**Calculated values: minimum direct gap and density of crystals of three elements**

The table below lists minimum direct gap and density for 14 crystals of three elements, calculated with PBE in GPAW 26.7.0. Mean atomic mass comes from the formula alone, not from the calculations.

| crystal | structure | mean atomic mass (u) | minimum direct gap (eV) | density (g/cm³) |
|---|---|---|---|---|
| InAu7O4 | C2/m | 129.8 | 0.55 | 11.0 |
| Li6AsP | P-6m2 | 18.4 | 1.98 | 2.0 |
| NaAgO | I4/mmm | 49.0 | 1.40 | 4.6 |
| CuBS2 | R3m | 34.6 | 0.22 | 3.8 |
| ScAsO4 | I4_1/amd | 30.6 | 3.56 | 4.2 |
| KMgAs | P4/nmm | 46.1 | 1.18 | 2.8 |
| B5P3N2 | Imm2 | 17.5 | 0.74 | 3.1 |
| GeSn3O8 | Pmmm | 46.4 | 0.47 | 6.5 |
| SrSnO3 | P3m1 | 50.9 | 0.94 | 5.9 |
| Mg2SeS | R-3m | 39.9 | 2.63 | 3.4 |
| Na2SeO | P-6m2 | 35.2 | 0.35 | 3.0 |
| HfGeO4 | I-4m2 | 52.5 | 2.96 | 6.9 |
| ZrHf3O8 | I-42m | 62.9 | 4.48 | 9.2 |
| ZrGe3O8 | Cmmm | 36.4 | 1.59 | 5.7 |

Mean atomic mass tends to follow density: the entries with a higher density mostly show a higher mean atomic mass. ScAsO4 goes against this: its density is higher than that of KMgAs (4.2 g/cm³ against 2.8 g/cm³), yet its mean atomic mass is lower (30.6 u against 46.1 u).

Although the atoms of KMgAs are heavier than those of ScAsO4, they occupy more space (27.381 Å³ per atom against 11.986 Å³). Since density is mean atomic mass divided by volume per atom, the larger volume gives KMgAs the lower density. Splitting the table, the 9 crystals that contain oxygen average 6.3 g/cm³ in density, against 3.0 g/cm³ for all others. The density of InAu7O4 is the highest in the set (11.0 g/cm³), and that of Li6AsP is the lowest (2.0 g/cm³).